We calculated the minimum direct gaps of 13 crystals that contain oxygen with G0W0@PBE, using VASP, and the results are collected in the table. For the structures themselves we relied on a previous relaxation with PBE. Unlike the other columns, the mean atomic mass needs no calculation beyond the chemical formula.

\begin{tabular}{lrrr}
\hline
crystal & structure & mean atomic mass (u) & minimum direct gap (eV) \\
\hline
TiSi2O6 & C222 & 22.2 & 7.248 \\
LaYAl2O6 & Imm2 & 37.8 & 6.075 \\
HfO2 & P2\_1/c & 70.2 & 5.586 \\
ZrHfO4 & Cmmm & 55.6 & 5.167 \\
Zr3SnO8 & I-42m & 43.4 & 5.090 \\
HfSiGe2N4O2 & P1 & 44.0 & 4.644 \\
LiTaO3 & cubic perovskite & 47.2 & 4.380 \\
HfSnO4 & Pnc2 & 60.2 & 4.265 \\
Ba2SrO3 & P-3m1 & 68.4 & 3.795 \\
TiSnPb2O6 & R3m & 67.7 & 3.783 \\
GeSnO4 & P-42\_1m & 42.6 & 1.956 \\
LiCoO2 & P6\_3mc & 24.5 & 1.954 \\
SnO2 & P4\_2/mnm & 50.2 & 1.735 \\
\hline
\end{tabular}

The mean atomic mass and the minimum direct gap do not appear to be connected in any evident way here. Of all the crystals listed, TiSi2O6 has the largest minimum direct gap (7.248 eV) and SnO2 the smallest (1.735 eV). Among the crystals, 5 contain tin. Their mean minimum direct gap is 3.366 eV, whereas that of the others is 4.856 eV. A close match in mean atomic mass does not guarantee one in minimum direct gap. Zr3SnO8 and GeSnO4, at 43.4 u and 42.6 u, have minimum direct gaps of 5.090 eV and 1.956 eV.